Calculated formation energy and mean nearest-neighbour distance of crystals of space group I-4

This table holds calculated formation energy and mean nearest-neighbour distance for 20 crystals of space group I-4. The calculations were done in UPET 0.3.1 at the PET-OMat-S level.

| crystal | formation energy (eV/atom) | mean nearest-neighbour distance (Å) |
|---|---|---|
| NaAl2AgTe4 | −0.5139 | 2.7237 |
| AlGaAu2S4 | −0.4818 | 2.3515 |
| AlIn4Sb5 | −0.1170 | 2.7878 |
| AlGaIn2N4 | −0.4499 | 1.9889 |
| AlGaIn2Sb4 | −0.1218 | 2.7441 |
| BaNiSnTe4 | −0.5152 | 2.7495 |
| GaInCuAgSe4 | −0.4436 | 2.4999 |
| MgCdSi2P4 | −0.3279 | 2.3427 |
| BeAg2SnS4 | −0.4538 | 2.2782 |
| Mg2SiSnN4 | −0.7755 | 1.8982 |
| ScAl2GaN4 | −1.2084 | 1.9436 |
| AlGaIn2As4 | −0.3144 | 2.5363 |
| HfGe5Pb4 | 0.3195 | 2.7303 |
| BeCu2GeSe4 | −0.3797 | 2.3205 |
| HfSi4GeN8 | −0.9109 | 1.7763 |
| AlGaIn2P4 | −0.3761 | 2.4338 |
| Hf5SiN8 | −1.4485 | 1.9309 |
| ZnCu2SiS4 | −0.5604 | 2.2263 |
| SiSnPb2P4 | 0.0488 | 2.4654 |
| LiGe2BiP4 | −0.0433 | 2.4322 |

As a rule, the mean nearest-neighbour distance is larger where the formation energy is higher, though the rule is not strict. One exception is MgCdSi2P4. Its formation energy is higher than that of BaNiSnTe4 (−0.3279 eV/atom against −0.5152 eV/atom), and still its mean nearest-neighbour distance, at 2.3427 Å, is smaller than that of BaNiSnTe4, at 2.7495 Å.

Likewise, BeCu2GeSe4 does not follow the tendency when set beside NaAl2AgTe4. Although BeCu2GeSe4 has a higher formation energy than NaAl2AgTe4 (−0.3797 eV/atom and −0.5139 eV/atom), its mean nearest-neighbour distance is smaller, at 2.3205 Å against 2.7237 Å for NaAl2AgTe4. Averaged over the 5 crystals that contain nitrogen, the formation energy is −0.9586 eV/atom. The remaining crystals give a mean of −0.2854 eV/atom. AlGaIn2N4 and GaInCuAgSe4 have nearly the same formation energy (−0.4499 eV/atom and −0.4436 eV/atom) but clearly different mean nearest-neighbour distance (1.9889 Å and 2.4999 Å). Of the crystals in the table, HfGe5Pb4 has the highest formation energy (0.3195 eV/atom) and Hf5SiN8 the lowest (−1.4485 eV/atom).